I ran SevenNet-0 calculations in SevenNet on 16 crystals that contain aluminium, and the table below collects their density and mean nearest-neighbour distance. The mean atomic mass is not a calculated result. It follows directly from the formula.

\begin{tabular}{lrrrr}
\hline
crystal & structure & density (g/cm³) & mean nearest-neighbour distance (Å) & mean atomic mass (u) \\
\hline
AlGa2InSb4 & R3m & 5.030 & 2.7155 & 96 \\
Zn2AlCuTe4 & I-42m & 5.284 & 2.6279 & 91 \\
Al3In3Sb4As2 & Cm & 4.807 & 2.6457 & 89 \\
ZnAl2Se4 & spinel & 4.713 & 2.5177 & 62 \\
Al3CoNiRu & P4mm & 6.652 & 2.5092 & 50 \\
TiAlCo2 & P4/mmm & 6.438 & 2.5265 & 48 \\
AlBAs2 & P3m1 & 4.255 & 2.2115 & 47 \\
Al3GaIn4N8 & Pm & 5.607 & 1.9909 & 45 \\
Al6CoNiRu & P3m1 & 4.466 & 2.4417 & 42 \\
AlGaIn2O6 & P-6m2 & 6.036 & 1.9851 & 42 \\
Sr2NbAlO6 & P4/mmm & 5.199 & 2.1048 & 39 \\
AlGa2InO6 & Cm & 5.462 & 1.9001 & 38 \\
ScAlGa2N4 & P-42m & 4.570 & 1.9578 & 33 \\
ZrAl2O5 & Cmcm & 4.045 & 1.9038 & 28 \\
ScAl2GaN4 & P3m1 & 3.942 & 1.9391 & 28 \\
YAl4N5 & R-3m & 4.543 & 2.1054 & 27 \\
\hline
\end{tabular}

Crystals with a larger mean nearest-neighbour distance mostly have a higher mean atomic mass as well, though not in every case. I note an exception in YAl4N5 and AlGa2InO6. The mean nearest-neighbour distance is 2.1054 Å for YAl4N5 and 1.9001 Å for AlGa2InO6, and the mean atomic mass is 27 u and 38 u, so the mean atomic mass of YAl4N5 is lower. AlGa2InSb4 has the largest mean nearest-neighbour distance here (2.7155 Å), while AlGa2InO6 has the smallest (1.9001 Å).